# The density and longitudinal speed of sound of crystals of space group I-4m2

My calculations with PET-OMAD-S in UPET gave the density and longitudinal speed of sound of the 13 crystals of space group I-4m2 shown in the table.

```
crystal     density (g/cm³)  longitudinal speed of sound (km/s)
B3AsN2                4.623                                10.7
TiAlN                 4.232                                 7.8
Al3AsN2               3.708                                 7.5
Ga3AsN2               5.942                                 5.7
HfPtRuSi2            11.573                                 5.3
In3AsN2               6.473                                 4.6
Ge5Sn                 5.407                                 4.3
BaSrCu4O4             5.908                                 4.3
Zn8Te4SeS3            5.269                                 4.2
AlIn2Sb2P             4.989                                 4.1
MgScSe2I              4.077                                 3.9
In5Sb2As3             5.637                                 3.7
AlIn4Sb5              5.441                                 3.6
```

Comparing the longitudinal speed of sound with the density, I did not see a consistent pattern in these crystals. The longitudinal speed of sound ranges from 3.6 km/s for AlIn4Sb5 to 10.7 km/s for B3AsN2.